**Crystals of space group P3m1: minimum direct gaps**

The minimum direct gaps of 16 crystals of space group P3m1 were calculated with GPAW 26.7.0 at the PBEsol level and are collected in the table. The mean atomic mass column is derived from the formula and is not a result of the runs.

```
crystal,mean atomic mass (u),minimum direct gap (eV)
Ag2PbAsI,125,0.56
Zn3Cd2HgTe6,116,0.37
Zn5HgTe4Se2,100,0.33
MgZnPI,62,0.77
Zn6SeS5,53,1.58
ScInN2,47,1.44
HfSi4C5,35,1.33
Mg2CdO3,35,0.33
AlGa2N3,35,2.17
Mg4HfGeO8,34,3.48
Sc2CS,33,1.28
ScAlGaN3,31,2.04
ScAlO3,24,3.55
Al3BN4,18,4.26
SiC7,14,3.07
LiAgB2H8,12,3.46
```

Of the crystals listed, 4 contain aluminium. Their mean minimum direct gap is 3.00 eV, compared with 1.50 eV for the rest. Crystals with a larger minimum direct gap tend to have a lower mean atomic mass. Compare MgZnPI and Mg2CdO3: 0.77 eV against 0.33 eV for the minimum direct gap, but 62 u against 35 u for the mean atomic mass, so the mean atomic mass of MgZnPI is higher despite its larger minimum direct gap. A second case of this kind involves Zn6SeS5 and Sc2CS: with a minimum direct gap of 1.58 eV against 1.28 eV, Zn6SeS5 has the larger minimum direct gap of the two, but a mean atomic mass of 53 u, which is higher than the 33 u found for Sc2CS.